We calculate the densities of states near the Fermi level of 9 crystals of space group P4/nmm. We use PBEsol and run the calculations in SIESTA 5.4.2. The table below shows the results. We take the structures as relaxed with r2SCAN. The mean atomic mass is not a calculated result. It follows from the formula alone.

```json
[
  {"crystal": "TaPdGe", "DOS within 0.2 eV of the Fermi level (states/eV per atom)": 0.6, "mean atomic mass (u)": 120},
  {"crystal": "RuWN", "DOS within 0.2 eV of the Fermi level (states/eV per atom)": 0.7, "mean atomic mass (u)": 100},
  {"crystal": "TaMoN", "DOS within 0.2 eV of the Fermi level (states/eV per atom)": 0.3, "mean atomic mass (u)": 97},
  {"crystal": "SrCu2Sb2", "DOS within 0.2 eV of the Fermi level (states/eV per atom)": 0.3, "mean atomic mass (u)": 92},
  {"crystal": "NbPdGe", "DOS within 0.2 eV of the Fermi level (states/eV per atom)": 0.7, "mean atomic mass (u)": 91},
  {"crystal": "BaMgGe", "DOS within 0.2 eV of the Fermi level (states/eV per atom)": 0.1, "mean atomic mass (u)": 78},
  {"crystal": "VPdGe", "DOS within 0.2 eV of the Fermi level (states/eV per atom)": 1.0, "mean atomic mass (u)": 77},
  {"crystal": "Cu2As", "DOS within 0.2 eV of the Fermi level (states/eV per atom)": 0.3, "mean atomic mass (u)": 67},
  {"crystal": "TiVGe", "DOS within 0.2 eV of the Fermi level (states/eV per atom)": 0.5, "mean atomic mass (u)": 57}
]
```

BaMgGe shows the lowest density of states near the Fermi level, 0.1 states/eV per atom. VPdGe shows the highest, 1.0 states/eV per atom. Compare the mean atomic mass with the density of states near the Fermi level. No clear trend links them in this set. Follow one element down its group: VPdGe 1.0 states/eV per atom, NbPdGe 0.7 states/eV per atom, TaPdGe 0.6 states/eV per atom. The density of states near the Fermi level falls at each step.